## Density and maximum zone-centre phonon frequency without LO shift of crystals that contain iron from calculation

For 6 crystals that contain iron I calculated the density and maximum zone-centre phonon frequency without LO shift with optB88-vdW, running the calculations in SIESTA. The results are in the table that follows. I did not calculate the mean atomic mass. It comes directly from the chemical formula.

| crystal | structure | density (g/cm³) | max. phonon at Γ, no LO shift (cm⁻¹) | mean atomic mass (u) |
|---|---|---|---|---|
| FeSi | P2_13 | 6.20 | 470.63 | 41.97 |
| FeS | P4/nmm | 4.54 | 395.00 | 43.95 |
| FeCoNiPt | Pmmm | 12.30 | 244.30 | 92.14 |
| FePt3 | Cu3Au type | 17.66 | 175.91 | 160.27 |
| ZnFe | CsCl type | 8.20 | 309.60 | 60.61 |
| FePt | P4/mmm | 14.77 | 226.18 | 125.46 |

Of all the crystals here, FeSi has the highest maximum zone-centre phonon frequency without LO shift (470.63 cm⁻¹), while FePt3 has the lowest (175.91 cm⁻¹). The order by maximum zone-centre phonon frequency without LO shift is the exact reverse of the order by mean atomic mass here. Of the crystals in the table, 3 contain platinum. Their mean maximum zone-centre phonon frequency without LO shift is 215.46 cm⁻¹, while the others average 391.74 cm⁻¹.